# Surface energy, band gap and mean nearest-neighbour distance of films that contain oxygen

Each of the 16 films that contain oxygen in the table was calculated with PBEsol in the unnamed plane-wave code, and the table gives the resulting surface energy, band gap and mean nearest-neighbour distance.

| crystal | crystal structure | film | surface energy (J/m²) | band gap (eV) | mean nearest-neighbour distance (Å) |
|---|---|---|---|---|---|
| YAlO3(11-20) | R-3c | 5.3 Å | 1.3 | 4.06 | 1.911 |
| Al2O3(11-20) | R3m | 6.0 Å | 1.2 | 4.04 | 1.779 |
| BaMoO4(001) | I4_1/a | 6.3 Å | 0.4 | 3.98 | 1.919 |
| SiGeN2O(001) | P2_1 | 14.4 Å | 1.6 | 2.76 | 1.699 |
| Li2O(010) | Pnma | 4.6 Å | 0.8 | 2.48 | 1.818 |
| Ba2ZrO4(100) | I4/mmm | 6.3 Å | 1.0 | 2.41 | 2.220 |
| KAgSiO3(001) | C2/c | 10.0 Å | -0.1 | 2.15 | 1.860 |
| ZnGeO3(11-20) | R-3 | 7.5 Å | 1.2 | 1.98 | 1.879 |
| Mg3Zn2CdO6(10-10) | P31m | 10.0 Å | 1.2 | 1.76 | 1.944 |
| BaScIO2(100) | Cmcm | 12.1 Å | 1.0 | 1.69 | 2.325 |
| SrNiO3(10-10) | P6_3mc | 18.5 Å | 0.6 | 1.06 | 2.000 |
| BaNiO3(11-20) | P6_3mc | 5.6 Å | 0.9 | 0.87 | 1.998 |
| AlInCu2O4(10-10) | P-3m1 | 5.3 Å | 0.7 | 0.69 | 1.865 |
| Gd2SeO2(10-11) | P-3m1 | 9.0 Å | 1.5 | 0.00 | 2.317 |
| Ba2MoO4(001) | I4/mmm | 6.7 Å | 0.5 | 0.00 | 2.238 |
| CdO(001) | rock salt | 9.4 Å | 0.7 | 0.00 | 2.336 |

Of all the entries, CdO(001) reaches the largest mean nearest-neighbour distance and SiGeN2O(001) the smallest, with 2.336 Å and 1.699 Å respectively. On the whole, band gap and mean nearest-neighbour distance move in opposite directions here: where the band gap is larger, the mean nearest-neighbour distance is mostly smaller. The tendency does not hold for Ba2ZrO4(100) and AlInCu2O4(10-10). Although the band gap of Ba2ZrO4(100) is larger (2.41 eV compared with 0.69 eV), its mean nearest-neighbour distance of 2.220 Å is larger than the 1.865 Å of AlInCu2O4(10-10). Here, too, the tendency does not hold. For YAlO3(11-20), the band gap is larger than for Li2O(010) (4.06 eV and 2.48 eV), whereas the mean nearest-neighbour distance is larger (1.911 Å and 1.818 Å).